This table presents the mean nearest-neighbour distance and surface energy of 11 films that contain calcium. The values were computed with SevenNet-l3i5 using SevenNet 0.13.0.

| crystal | crystal structure | film | mean nearest-neighbour distance (Å) | surface energy (J/m²) |
|---|---|---|---|---|
| CaPbO2(100) | Pmma | 7.4 Å | 2.271 | 0.320 |
| CaC2(110) | I4/mmm | 10.8 Å | 1.698 | 0.332 |
| CaSe(001) | rock salt | 8.9 Å | 2.935 | 0.353 |
| CaMn5S6(100) | C2/m | 11.1 Å | 2.475 | 0.487 |
| BaCa2F6(10-10) | P-3m1 | 7.0 Å | 2.281 | 0.503 |
| CaCoAgAs2(100) | I-4m2 | 4.1 Å | 2.481 | 0.510 |
| CaClF(11-20) | P6_3/mmc | 5.9 Å | 2.387 | 0.536 |
| Ca3Al2GaSb(100) | Imm2 | 8.6 Å | 2.882 | 0.581 |
| CaCd2P2(11-20) | P-3m1 | 6.4 Å | 2.651 | 0.630 |
| Ca3Cu2Cl2O4(101) | I4/mmm | 7.6 Å | 2.217 | 0.711 |
| CaTiO3(100) | Pnma | 8.2 Å | 1.975 | 0.954 |

The surface energy ranges from 0.320 J/m² for CaPbO2(100) to 0.954 J/m² for CaTiO3(100). Within this set, the mean nearest-neighbour distance does not follow the surface energy in any recognizable way. For the 3 crystals that contain oxygen, the surface energy averages 0.662 J/m². The other crystals have a mean value of 0.491 J/m².